Volume per atom and elastic constant C12 in crystals that contain tin

What follows is a table of volume per atom and elastic constant C12 for 8 crystals that contain tin, all of it calculated with PET-OMat-S in UPET 0.3.1.

| crystal | structure | volume per atom (Å³) | C12 (GPa) |
|---|---|---|---|
| Ni3Pt3Sn2 | P-4m2 | 15.0 | 154.1 |
| BaFe2SnO6 | P4/mmm | 12.3 | 134.3 |
| CoAgSn | I4/mmm | 17.2 | 104.0 |
| Si3Sn3N8 | R3 | 12.5 | 94.5 |
| Au5Pd3Sn8 | P-3m1 | 22.6 | 73.8 |
| Ge7Sn8C | F-43m | 28.1 | 37.5 |
| Mg3Sn | P6_3/mmc | 22.7 | 34.5 |
| ZnSnTeSe | R3m | 31.9 | 27.5 |

- The elastic constants C12 range from 27.5 GPa for ZnSnTeSe up to 154.1 GPa for Ni3Pt3Sn2.
- I see a general tendency for the volume per atom to be smaller when the elastic constant C12 is higher. It is a tendency, not a law.
- Ni3Pt3Sn2 and BaFe2SnO6 break the pattern. With 154.1 GPa, Ni3Pt3Sn2 has the higher elastic constant C12 (against 134.3 GPa for BaFe2SnO6), while its volume per atom of 15.0 Å³ is larger than the 12.3 Å³ of BaFe2SnO6.